Effective hole mass and effective electron mass for a set of crystals of three elements

SIESTA was used to compute the effective hole mass and effective electron mass of 11 crystals of three elements with PBE. The table collects the results. These calculations start from structures that were already relaxed with PBEsol. The mean atomic mass is bookkeeping. It follows from the formula of each crystal.

```
crystal  structure  hole mass (mₑ)  electron mass (mₑ)  mean atomic mass (u)
InAlN2          Cm             0.5               0.173                 42.45
InAlN2      Pmc2_1             0.5               0.191                 42.45
GaAlN2         R3m             0.5               0.221                 31.18
Ba2TeSe     P4/mmm             0.4               0.316                120.31
SiSnC2        P3m1             0.5               0.383                 42.70
ScInN2        R-3m             0.4               0.413                 46.95
Zr3PbO8       Cmmm             1.9               0.470                 50.74
HfSiO4        Cmmm             1.7               0.528                 45.10
LiCrS2        C2/m             1.6               0.691                 30.76
Al5B3N8         Cm             0.9               0.758                 17.46
LaScO3        P3m1             2.0               1.037                 46.37
```

The effective electron mass ranges from 0.173 mₑ for InAlN2 (Cm) up to 1.037 mₑ for LaScO3. Sort the crystals by effective electron mass, and the effective hole mass mostly climbs along with it. The tendency does not hold for Ba2TeSe and InAlN2 (Cm). With 0.316 mₑ against 0.173 mₑ, Ba2TeSe has the larger effective electron mass, but with 0.4 mₑ against 0.5 mₑ, its effective hole mass is smaller. A further case involves ScInN2 and InAlN2 (Pmc2_1). With an effective electron mass of 0.413 mₑ, ScInN2 is ahead of InAlN2 (Pmc2_1), which has 0.191 mₑ. But the effective hole mass of ScInN2 comes to 0.4 mₑ, and that of InAlN2 (Pmc2_1) to 0.5 mₑ. So the effective hole mass of ScInN2 is smaller. The 3 crystals that contain indium have a mean effective electron mass of 0.259 mₑ. The others average 0.550 mₑ.